Below are 17 crystals that contain zirconium with their density of states near the Fermi level, formation energy and mean nearest-neighbour distance. The values come from calculations with r2SCAN, run in the unnamed plane-wave code. The mean atomic mass needs no calculation. The formula alone fixes it.

| crystal | structure | DOS within 0.2 eV of the Fermi level (states/eV per atom) | formation energy (eV/atom) | mean nearest-neighbour distance (Å) | mean atomic mass (u) |
|---|---|---|---|---|---|
| Zr2NbO6 | P-3m1 | 0.67 | -3.288 | 2.172 | 41.26 |
| Zr3HfN4 | I4/mmm | 0.31 | -1.930 | 2.271 | 63.52 |
| ZrTiN2 | P4/mmm | 0.41 | -1.869 | 2.213 | 41.78 |
| ZrHf2NbN4 | Cmmm | 0.36 | -1.715 | 2.253 | 74.64 |
| Zr2N | CdI2 type | 0.90 | -1.348 | 2.281 | 65.48 |
| ZrNb2CN2 | P3m1 | 0.41 | -1.196 | 2.228 | 52.84 |
| Zr3HfC4 | P4/mmm | 0.13 | -1.082 | 2.335 | 62.53 |
| Zr3Al2MoN2 | P3m1 | 0.37 | -0.946 | 2.379 | 56.45 |
| ZrWN2 | P-3m1 | 0.28 | -0.864 | 2.217 | 75.77 |
| ZrPdTe4 | P-3m1 | 0.28 | -0.680 | 2.805 | 118.01 |
| Zr2SiC | Pmc2_1 | 0.23 | -0.517 | 2.365 | 55.64 |
| ZrGa2 | Cmcm | 0.54 | -0.491 | 2.740 | 76.89 |
| ZrHfSn | P-62m | 0.47 | -0.486 | 2.916 | 129.47 |
| ZrTiGe | R3m | 0.49 | -0.285 | 2.561 | 70.57 |
| ZrAl2W3C2 | P3m1 | 0.35 | -0.208 | 2.301 | 90.09 |
| Zr3Ag3Hg2 | Pmm2 | 0.55 | 0.003 | 2.911 | 124.81 |
| ZrTa2CrW2 | C2/m | 0.45 | 0.205 | 2.713 | 145.47 |

- At 2.916 Å, the mean nearest-neighbour distance of ZrHfSn is the largest here. The mean nearest-neighbour distance of Zr2NbO6, 2.172 Å, is the smallest.
- Most pairs of crystals follow one pattern. The one with the higher formation energy also has the larger mean nearest-neighbour distance.
- Compare ZrAl2W3C2 and ZrPdTe4. The formation energy is higher for ZrAl2W3C2 (-0.208 eV/atom) than for ZrPdTe4 (-0.680 eV/atom). The mean nearest-neighbour distance is smaller for ZrAl2W3C2 (2.301 Å) than for ZrPdTe4 (2.805 Å).